Crystals that contain calcium: formation energy and maximum zone-centre phonon frequency without LO shift

For 11 crystals that contain calcium, the table gives formation energy and maximum zone-centre phonon frequency without LO shift. The values come from MACE-MPA-0 calculations run in MACE. Unlike the other columns, the mean atomic mass needs no calculation beyond the formula.

| crystal | formation energy (eV/atom) | max. phonon at Γ, no LO shift (cm⁻¹) | mean atomic mass (u) |
|---|---|---|---|
| CaMgZnO3 (P3m1) | −2.33 | 546.59 | 29.63 |
| Ca2TiRuO6 (Pmm2) | −2.54 | 715.49 | 32.51 |
| SrCaZr2O6 (P4/mmm) | −3.29 | 798.50 | 40.61 |
| CaTi2PbO6 (I-42m) | −2.85 | 777.05 | 43.90 |
| BaCaRu2O6 (I-42m) | −1.87 | 580.89 | 47.55 |
| SrCaHfNbO6 (I-4) | −3.18 | 707.79 | 49.51 |
| Ca6InAg (P-6m2) | −0.15 | 196.94 | 57.89 |
| CaSn2PbO6 (Pmm2) | −1.90 | 716.34 | 58.07 |
| SrCaPt2O6 (P-6m2) | −1.51 | 611.21 | 61.39 |
| CaGa6 (Pm-3m) | 0.16 | 361.07 | 65.49 |
| CaY2Se4 (spinel) | −1.89 | 206.23 | 76.25 |

At the top of the range in maximum zone-centre phonon frequency without LO shift stands SrCaZr2O6 with 798.50 cm⁻¹. At the bottom stands Ca6InAg with 196.94 cm⁻¹. As a rule, the entries with a higher formation energy are those with a lower maximum zone-centre phonon frequency without LO shift. CaSn2PbO6 and SrCaHfNbO6 go against this: CaSn2PbO6 has the higher formation energy of the two (−1.90 eV/atom against −3.18 eV/atom), yet its maximum zone-centre phonon frequency without LO shift is higher, 716.34 cm⁻¹ against 707.79 cm⁻¹.